## Crystals of space group Cm: calculated volume per atom, formation energy and density

For 12 crystals of space group Cm, we calculated the volume per atom, formation energy and density with SevenNet-0, using SevenNet, and the results are collected in the table below. Unlike the other columns, the mean atomic mass comes from the formula rather than from the calculations.

```
crystal	volume per atom (Å³)	formation energy (eV/atom)	mean atomic mass (u)	density (g/cm³)
Ta5CrSi3C3	13.63	-0.41	90	10.9
Hf4Se3S5	24.25	-1.49	93	6.3
In7As2P3N2	23.68	-0.03	77	5.4
Zr2HfTiO8	13.97	-3.33	45	5.3
Zn5Te3Se2	27.09	-0.57	87	5.3
GaIn5As5P	27.97	-0.24	87	5.2
Ga2In2As3P	25.85	-0.27	78	5.0
Si5Ge7	22.09	-0.02	54	4.1
Si10GeSn4C	22.14	0.22	53	3.9
Al3Ga2As2P3	21.81	-0.52	46	3.5
Si7Ge	20.76	0.00	34	2.7
CsRbNa2H4O4	17.77	-1.30	28	2.6
```

As a rule, though not without exceptions, a higher density goes along with a higher mean atomic mass in this set. The trend does not hold for Zr2HfTiO8 and Si5Ge7. Although the density of Zr2HfTiO8, 5.3 g/cm³, is higher than that of Si5Ge7, 4.1 g/cm³, its mean atomic mass is lower, at 45 u against 54 u. In Si5Ge7 the volume per atom is 22.09 Å³, while in Zr2HfTiO8 it is 13.97 Å³. This difference accounts for the lower density of Si5Ge7, even though its atoms are heavier. Of all the entries, Ta5CrSi3C3 reaches the highest density, 10.9 g/cm³, whereas CsRbNa2H4O4 shows the lowest, 2.6 g/cm³.